The band gaps of 6 crystals of space group C2/m that contain tellurium are given below. These values come from calculations with LDA in SIESTA. The crystal structures were relaxed beforehand with r2SCAN+D3(BJ). The calculations do not produce the mean atomic mass. That value is fixed by the composition of each crystal.

\begin{tabular}{lrr}
\hline
crystal & band gap (eV) & mean atomic mass (u) \\
\hline
Ga3Te2S & 0.91 & 82.74 \\
GaTe & 0.94 & 98.66 \\
BiSbTe3 & 0.00 & 142.71 \\
Ga3Te2Se & 0.87 & 90.56 \\
Pt2TeSeS2 & 0.00 & 110.14 \\
HfTeS & 0.00 & 112.72 \\
\hline
\end{tabular}

The band gap and the mean atomic mass are roughly opposed here. A larger band gap generally comes with a lower mean atomic mass. GaTe and Ga3Te2S run against this tendency. Although GaTe has the larger band gap (0.94 eV, compared with 0.91 eV for Ga3Te2S), its mean atomic mass of 98.66 u is higher than the 82.74 u of Ga3Te2S. Consider only the 3 crystals that contain gallium. Their mean band gap comes to 0.91 eV. The remaining crystals give a mean of 0.00 eV. We note that LDA usually underestimates band gaps compared with measurement.